Exercise: mean nearest-neighbour distances for a set of crystals that contain aluminium

Consider the following 18 crystals that contain aluminium. Their mean nearest-neighbour distances were calculated using VASP at the PBEsol level, and the results are given in the table. The mean atomic mass listed here is fixed by the formula and is not part of the computed data.

| crystal | structure | mean nearest-neighbour distance (Å) | mean atomic mass (u) |
|---|---|---|---|
| AlIn6Sb5As2 | R3m | 2.7021 | 105.3 |
| AlGaAg2Te2Se2 | C2 | 2.5262 | 90.7 |
| AlGa3In2Sb3As3 | P1 | 2.5556 | 88.0 |
| Al3Ir | R-3m | 2.6227 | 68.3 |
| LaAl2 | cubic Laves | 3.0138 | 64.3 |
| AlInAsP | Pmn2_1 | 2.4283 | 61.9 |
| LaLuAl2O6 | P4/mmm | 1.9919 | 46.4 |
| La4Al3GaO12 | R-3 | 2.0139 | 44.9 |
| Al3CoNi4Si2 | Amm2 | 2.4021 | 43.1 |
| Sc2AlGa3P6 | P31m | 2.3894 | 42.7 |
| CsRbAl2As2O7 | Imm2 | 1.9651 | 41.1 |
| Al6CuRh | P-6m2 | 2.4792 | 41.0 |
| YAl2Cu3O6 | C2/m | 1.8859 | 35.8 |
| TiCrAlC | P-3m1 | 2.1926 | 34.7 |
| YAl4InN6 | P3m1 | 1.9336 | 33.0 |
| Sc2AlFeO6 | C2/m | 1.8748 | 26.9 |
| AlBP2 | Cm | 2.0849 | 24.9 |
| NaAlO2 | Fd-3m | 2.1193 | 20.5 |

As a general tendency, where the mean nearest-neighbour distance is larger, the mean atomic mass is higher too. This does not hold for every pair. Although the mean nearest-neighbour distance of Al6CuRh (2.4792 Å) is larger than that of LaLuAl2O6 (1.9919 Å), the mean atomic mass of Al6CuRh is lower: 41.0 u against 46.4 u. Likewise, NaAlO2 has a larger mean nearest-neighbour distance than YAl2Cu3O6 (2.1193 Å and 1.8859 Å respectively), while its mean atomic mass is lower (20.5 u and 35.8 u). The largest mean nearest-neighbour distance in the table belongs to LaAl2, at 3.0138 Å, and the smallest to Sc2AlFeO6, at 1.8748 Å.